Table of minimum optical phonon frequency and mean nearest-neighbour distance for crystals that contain arsenic

The table holds calculated minimum optical phonon frequency and mean nearest-neighbour distance. It covers 10 crystals that contain arsenic. The method is PBEsol, and the program is GPAW.

```
crystal,structure,min. optical phonon at Γ (cm⁻¹),mean nearest-neighbour distance (Å)
Ge3As4,I-43d,39.0,2.48
LiRh2As,Heusler,170.3,2.55
InAsS4,I-4,68.8,2.24
AlTlAsP,Pmm2,58.8,2.47
FeSiAs,half-Heusler,229.9,2.38
Ga3AlAs4,Amm2,56.2,2.46
In4AsP3,Cm,44.7,2.55
Ca4As2O,I4/mmm,103.5,2.55
Al4BiAs3,P3m1,32.2,2.50
Ga3SbAs2,Imm2,59.1,2.49
```

In this table, minimum optical phonon frequency and mean nearest-neighbour distance show no clear relation.